This table gives the band gaps of 11 crystals that contain zirconium. The values come from HSE06 calculations run in VASP. The crystal structures had been relaxed with PBE before these calculations. The mean atomic mass follows directly from the formula of each crystal.

```
crystal     structure  mean atomic mass (u)  band gap (eV)
ZrHf2CrN4        Pmm2                 69.53          0.000
Zr2HfWS8         C2/m                 66.77          0.000
ZrHf3O8         I-42m                 62.89          6.083
ZrHfNb2O8          Cm                 48.63          0.000
Zr3HfO8          Immm                 48.35          5.215
SrZrO3         I4/mcm                 45.37          5.178
Zr2HfTiO8       P-42m                 44.73          5.068
ZrTiN2          P-6m2                 41.78          0.000
ZrGeO4        P-42_1m                 37.98          4.044
ZrTiSiSnO8        P-1                 34.49          3.268
Ca2ZrTiO6        I4/m                 31.52          4.432
```

No clear link between the mean atomic mass and the band gap appears in these data. A mean band gap of 4.161 eV holds for the 8 crystals that contain oxygen. The remaining crystals give a mean of 0.000 eV. ZrHfNb2O8 and Zr3HfO8 have nearly the same mean atomic mass, at 48.63 u and 48.35 u. Their values of the band gap differ clearly, at 0.000 eV and 5.215 eV.